## Computed transverse speed of sound and mean nearest-neighbour distance for crystals that contain indium

For 19 crystals that contain indium, the table gives the transverse speed of sound and mean nearest-neighbour distance as calculated with PET-OMat-S in UPET.

\begin{tabular}{lrr}
\hline
crystal & transverse speed of sound (km/s) & mean nearest-neighbour distance (Å) \\
\hline
Al3GaInP5 (R3m) & 3.7 & 2.396 \\
Ga2InN3 (P3m1) & 3.7 & 2.006 \\
YGa9In2N12 (P1) & 3.6 & 1.986 \\
YInN2 (Cmmm) & 3.5 & 2.366 \\
Al3In3SbAs2P3 (Pm) & 2.7 & 2.502 \\
Al2In2SbAs3 (Pm) & 2.5 & 2.553 \\
TaInCoRu (P4mm) & 2.4 & 2.678 \\
GaInAs2 (R3m) & 2.3 & 2.541 \\
CuInS2 (I-42d) & 2.3 & 2.373 \\
Li2In2SeS3 (C2) & 2.1 & 2.480 \\
LiIn2Ru (Heusler) & 2.1 & 2.826 \\
Ga4In4BiSb3As4 (R3m) & 2.1 & 2.593 \\
In12Bi2SbAs3P6 (P1) & 2.1 & 2.637 \\
In3SbAs2 (Imm2) & 2.0 & 2.710 \\
In2Cu2Se3S (C2) & 2.0 & 2.416 \\
NbV2In (Ama2) & 2.0 & 2.627 \\
In4Sb2PN (Pmm2) & 1.9 & 2.571 \\
AlIn4SbAs5P (Cm) & 1.8 & 2.597 \\
InSn3 (I4/mmm) & 0.9 & 3.325 \\
\hline
\end{tabular}

The mean nearest-neighbour distance and the transverse speed of sound tend to move in opposite directions across the table. The tendency does not hold for TaInCoRu and In2Cu2Se3S: the mean nearest-neighbour distance of TaInCoRu is larger (2.678 Å against 2.416 Å), but its transverse speed of sound, 2.4 km/s, is higher than that of In2Cu2Se3S, 2.0 km/s. LiIn2Ru and In4Sb2PN form another exception. Although the mean nearest-neighbour distance of LiIn2Ru is larger (2.826 Å against 2.571 Å), its transverse speed of sound is higher (2.1 km/s against 1.9 km/s).